The table gives calculated band gaps for 7 crystals that contain aluminium. The calculations were done in GPAW at the HSE06@PBE level. Before these calculations, the crystal structures had been relaxed with PBEsol. We did not need any calculation for the mean atomic mass, because it comes straight from the formula.

```
crystal        structure  mean atomic mass (u)  band gap (eV)
LiAlC       half-Heusler                 15.31            1.6
Al2O3               Pnma                 20.39            5.2
AlBAsN            Pmc2_1                 31.68            0.7
Y5AlN6             P-6m2                 46.30            2.1
Al3GaSbAs3           R3m                 62.15            1.2
Al2GaSbAs2          Imm2                 65.88            1.7
ZnAl2Te4             I-4                 89.96            2.2
```

Of all the crystals in the table, Al2O3 has the largest band gap (5.2 eV) and AlBAsN the smallest (0.7 eV). For these crystals, the band gap does not follow the mean atomic mass in any obvious way. On average, the band gap is 1.2 eV for the 3 crystals that contain arsenic and 2.8 eV for the rest.